The table below lists density and volume per atom for 8 crystals that contain tellurium, calculated with PBEsol in GPAW. The mean atomic mass needs no calculation. It is fixed by the formula.

| crystal | structure | density (g/cm³) | volume per atom (Å³) | mean atomic mass (u) |
|---|---|---|---|---|
| Ga4GeSb2Te | Cm | 5.423 | 27.659 | 90.3 |
| LiGaTe2 | P4/mmm | 5.794 | 23.778 | 83.0 |
| MgCdTeSe | P4/mmm | 5.937 | 24.004 | 85.8 |
| Ga2GeTe2Se2 | I-4m2 | 6.169 | 24.042 | 89.3 |
| CrTe | NiAs type | 7.149 | 20.859 | 89.8 |
| Bi2SbTe3 | P-3m1 | 8.226 | 31.038 | 153.8 |
| Pt3SnTe8 | C2/m | 9.371 | 25.468 | 143.7 |
| Hg3PtTeSe3 | P4/mmm | 10.786 | 22.351 | 145.2 |

In most pairs of crystals, the one with the higher mean atomic mass also has the higher density. Ga4GeSb2Te and MgCdTeSe do not fit this pattern. Mean atomic mass is higher for Ga4GeSb2Te (90.3 u against 85.8 u), while its density is lower (5.423 g/cm³ against 5.937 g/cm³). Ga4GeSb2Te has the heavier atoms, yet it is less dense than MgCdTeSe. The reason is the volume per atom: 27.659 Å³ for Ga4GeSb2Te against 24.004 Å³ for MgCdTeSe. Values of density range from 5.423 g/cm³ for Ga4GeSb2Te to 10.786 g/cm³ for Hg3PtTeSe3. Mean density is 5.795 g/cm³ for the 3 crystals that contain gallium and 8.294 g/cm³ for the rest.